This entry gives the calculated mean nearest-neighbour distance and band gap for 18 crystals of space group R3m, obtained with GFN1-xTB in tblite 0.8.0. The mean atomic mass does not come from the calculations. It follows from the formula.

| crystal | mean nearest-neighbour distance (Å) | band gap (eV) | mean atomic mass (u) |
|---|---|---|---|
| TaSi4Ge2C3 | 2.088 | 0.000 | 47 |
| SiGe6Sn | 2.488 | 0.000 | 73 |
| InB3As2N2 | 1.766 | 0.000 | 41 |
| TaSi4C5 | 1.941 | 0.000 | 35 |
| Ge9Sn | 2.502 | 0.000 | 77 |
| Ge7Sn | 2.501 | 0.000 | 78 |
| Si5SnC4 | 1.924 | 0.000 | 31 |
| Si4Ge3PbC2 | 2.172 | 0.000 | 56 |
| NbSi4C5 | 1.937 | 0.000 | 27 |
| Si8SnC | 2.287 | 0.000 | 36 |
| Ge2C3 | 1.777 | 0.000 | 36 |
| Si2Ge3 | 2.464 | 0.233 | 55 |
| ZrSi4C5 | 1.959 | 0.889 | 26 |
| B5PN4 | 1.597 | 0.946 | 14 |
| AlB3N4 | 1.591 | 1.269 | 14 |
| Si3GePbC5 | 1.950 | 1.587 | 42 |
| Si3GeC4 | 1.940 | 2.010 | 26 |
| SiGe3PbC5 | 1.985 | 2.087 | 51 |

- No crystal here exceeds Ge9Sn in mean nearest-neighbour distance (2.502 Å), and none falls below AlB3N4 (1.591 Å).
- In most pairs of crystals, the one with the larger mean nearest-neighbour distance also has the higher mean atomic mass.
- ZrSi4C5 runs against this trend. Its mean nearest-neighbour distance is larger than that of InB3As2N2 (1.959 Å against 1.766 Å), yet its mean atomic mass is lower (26 u against 41 u).